The elastic constant C11, Debye temperature, elastic constant C44 and formation energy of 10 crystals of three elements were calculated with PET-OMAD-S in UPET 0.3.1 and are listed below.

<table>
<tr><th>crystal</th><th>C11 (GPa)</th><th>elastic Debye temperature (K)</th><th>C44 (GPa)</th><th>formation energy (eV/atom)</th></tr>
<tr><td>LaRu2As2 (I4/mmm)</td><td>226</td><td>324.12</td><td>53.0</td><td>-0.76</td></tr>
<tr><td>Ti2IN (P-6m2)</td><td>275</td><td>475.58</td><td>56.4</td><td>-0.74</td></tr>
<tr><td>Al4P3N (P-43m)</td><td>149</td><td>577.03</td><td>66.9</td><td>-0.64</td></tr>
<tr><td>Mg2AsH (P4/mmm)</td><td>107</td><td>430.81</td><td>20.7</td><td>-0.42</td></tr>
<tr><td>Ga2AsP (P3m1)</td><td>131</td><td>346.03</td><td>32.8</td><td>-0.34</td></tr>
<tr><td>MgZnAu6 (P4/mmm)</td><td>166</td><td>169.76</td><td>31.0</td><td>-0.27</td></tr>
<tr><td>NbGaTe2 (P-3m1)</td><td>62</td><td>170.70</td><td>21.8</td><td>-0.20</td></tr>
<tr><td>In3P2N (I-4m2)</td><td>143</td><td>303.66</td><td>43.0</td><td>-0.03</td></tr>
<tr><td>ZnGeSb2 (I-42d)</td><td>71</td><td>229.06</td><td>32.7</td><td>0.02</td></tr>
<tr><td>GaCd3N (Pm-3m)</td><td>104</td><td>179.76</td><td>11.2</td><td>0.45</td></tr>
</table>

In most cases, the crystal with the higher formation energy has the lower Debye temperature. This does not hold for ZnGeSb2 and MgZnAu6. The formation energy of ZnGeSb2, 0.02 eV/atom, exceeds the -0.27 eV/atom of MgZnAu6, but the Debye temperature of ZnGeSb2 is higher: 229.06 K against 169.76 K.